The calculations covered 10 crystals of space group Cm. They were done in the unnamed plane-wave code with r2SCAN. The table records the longitudinal speed of sound, band gap and Debye temperature for each.

```
crystal      longitudinal speed of sound (km/s)  band gap (eV)  elastic Debye temperature (K)
HgCdSe2                                    3.22            0.2                            158
ZnCdTe2                                    3.50            1.4                            191
Cu2GeSe3                                   4.00            0.0                            214
CrPd3Pt                                    4.48            0.0                            279
TaAg2Pt2                                   4.21            0.0                            280
TaAgPt3                                    4.33            0.0                            287
HfTi2Pb3O9                                 4.25            2.6                            316
FeCoNi4Pt3                                 5.01            0.0                            372
Sc3AlGaInN6                                8.39            1.7                            728
B6AsN5                                    12.58            0.8                           1373
```

In these crystals, the band gap did not follow the Debye temperature in any clear way. The 4 crystals that contain platinum had a mean band gap of 0.0 eV. The others averaged 1.1 eV.